Comparing point defects in crystals that contain arsenic by outward shift of the neighbours, density of states near the Fermi level and maximum shift of a host atom

Each row of the table is one of 8 point defects in crystals that contain arsenic, with its outward shift of the neighbours, density of states near the Fermi level and maximum shift of a host atom as obtained from r2SCAN calculations in the unnamed code.

```
crystal     crystal structure                                                      defect  mean outward shift of neighbours (Å)  DOS within 0.4 eV of the Fermi level (states/eV per atom)  max. shift of a host atom (Å)
In4As2PN                  R3m                                 P vacancy, cell of 31 atoms                                 −0.14                                                        0.1                           0.67
BaHfAs2                  R-3m                         Hf-on-Ba antisite, cell of 28 atoms                                 −0.14                                                        0.3                           0.15
ZrPdAs                  P-62m                         Pd-on-Zr antisite, cell of 27 atoms                                  0.01                                                        0.5                           0.07
Hg2AsI                    R3m                          Hg-on-I antisite, cell of 28 atoms                                  0.03                                                        0.2                           0.33
AlAs                rock salt                                Al vacancy, cell of 53 atoms                                  0.08                                                        0.4                           0.08
In8As5N3                I-4m2                   N vacancy (site 1 of 2), cell of 31 atoms                                  0.09                                                        0.2                           0.17
Y8SbAs3Te4               R-3m  Sb-on-Y antisite (next to 3 As and 3 Te), cell of 32 atoms                                  0.11                                                        0.4                           0.22
CuAsS                    Pnma                          Cu-on-S antisite, cell of 24 atoms                                  0.15                                                        0.2                           0.27
```

As a general tendency, the maximum shift of a host atom and the density of states near the Fermi level move in opposite directions: crystals whose maximum shift of a host atom is larger usually have a lower density of states near the Fermi level. One exception is the Sb-on-Y antisite in Y8SbAs3Te4 compared with the Hf-on-Ba antisite in BaHfAs2: its maximum shift of a host atom is larger, 0.22 Å against 0.15 Å, but its density of states near the Fermi level of 0.4 states/eV per atom is higher than the 0.3 states/eV per atom of the Hf-on-Ba antisite in BaHfAs2.